The table lists 11 crystals that contain zirconium with their effective electron mass, transverse speed of sound, shear modulus and density. All values were calculated with PBEsol in VASP.

\begin{tabular}{lrrrr}
\hline
crystal & electron mass (mₑ) & transverse speed of sound (km/s) & shear modulus (GPa) & density (g/cm³) \\
\hline
ZrS2 (I-42d) & 0.937 & 1.3 & 4.9 & 2.95 \\
ZrNiGe (half-Heusler) & 0.647 & 3.4 & 86.3 & 7.49 \\
Sr2ZrSnO6 (Fm-3m) & 0.369 & 4.0 & 91.8 & 5.81 \\
ZrSnSe2S2 (C2) & 0.683 & 1.2 & 5.9 & 4.09 \\
KLaZr2O6 (P4/mmm) & 0.558 & 4.0 & 86.5 & 5.45 \\
Zr3TiPd4Sn4 (P-43m) & 0.588 & 2.7 & 59.1 & 8.24 \\
ZrSi5N8 (F-43m) & 0.503 & 5.6 & 136.7 & 4.43 \\
Mg2ZrO4 (I-42d) & 0.441 & 2.8 & 27.3 & 3.57 \\
ZrSi3GeSnN8 (R3m) & 0.227 & 4.8 & 126.0 & 5.53 \\
ZrO2 (P2\_1/c) & 1.403 & 3.9 & 90.6 & 5.86 \\
ZrHf2SnO8 (Pmmm) & 0.411 & 3.6 & 98.6 & 7.74 \\
\hline
\end{tabular}

As a tendency, the transverse speed of sound is higher in crystals whose shear modulus is higher. An exception to the trend: ZrHf2SnO8 has a higher shear modulus than KLaZr2O6 (98.6 GPa against 86.5 GPa), but a lower transverse speed of sound (3.6 km/s against 4.0 km/s).